I calculated the electron affinity and minimum direct gap of 14 films that contain phosphorus with LDA, running CP2K, and set out the values in the table below. Before these calculations, I relaxed the structures with a different method, r2SCAN.

| crystal | crystal structure | film | electron affinity (eV) | minimum direct gap (eV) |
|---|---|---|---|---|
| Ga2In3P5(100) | C2 | 13.5 Å | 3.68 | 1.1 |
| AlGa3PN3(010) | Cm | 6.7 Å | 4.00 | 1.6 |
| GaAlP2(11-20) | P3m1 | 3.8 Å | 4.02 | 2.2 |
| Al2InBP4(11-20) | P3m1 | 9.4 Å | 4.25 | 0.9 |
| Al2In2BP5(010) | Cm | 7.7 Å | 4.40 | 1.3 |
| InBP2(11-20) | P3m1 | 7.2 Å | 4.45 | 1.0 |
| Al4As3P(010) | Cm | 6.0 Å | 4.51 | 1.2 |
| AlInP2(100) | P-4m2 | 10.0 Å | 4.57 | 1.3 |
| AlGaAsP(11-20) | P3m1 | 5.9 Å | 4.61 | 1.0 |
| In5As4P(100) | I-4m2 | 6.4 Å | 4.63 | 0.8 |
| AlGa3P2N2(010) | Cm | 5.3 Å | 4.71 | 0.8 |
| In5AsP3N(010) | Imm2 | 4.1 Å | 4.76 | 0.4 |
| Ga5Sb2As2P(11-20) | R3m | 6.2 Å | 4.84 | 0.3 |
| Al2InP3(100) | Imm2 | 5.9 Å | 5.09 | 0.7 |

A larger electron affinity goes, in most cases, with a smaller minimum direct gap. A counterexample: AlInP2(100) (electron affinity 4.57 eV, minimum direct gap 1.3 eV) and Al2InBP4(11-20) (electron affinity 4.25 eV, minimum direct gap 0.9 eV). The electron affinity of AlInP2(100) is larger, yet its minimum direct gap is larger. A further exception concerns Al2In2BP5(010) and Ga2In3P5(100): Al2In2BP5(010) has the larger electron affinity (4.40 eV against 3.68 eV), yet its minimum direct gap of 1.3 eV is larger than the 1.1 eV of Ga2In3P5(100). The 9 crystals that contain aluminium have a mean minimum direct gap of 1.2 eV, the others one of 0.7 eV.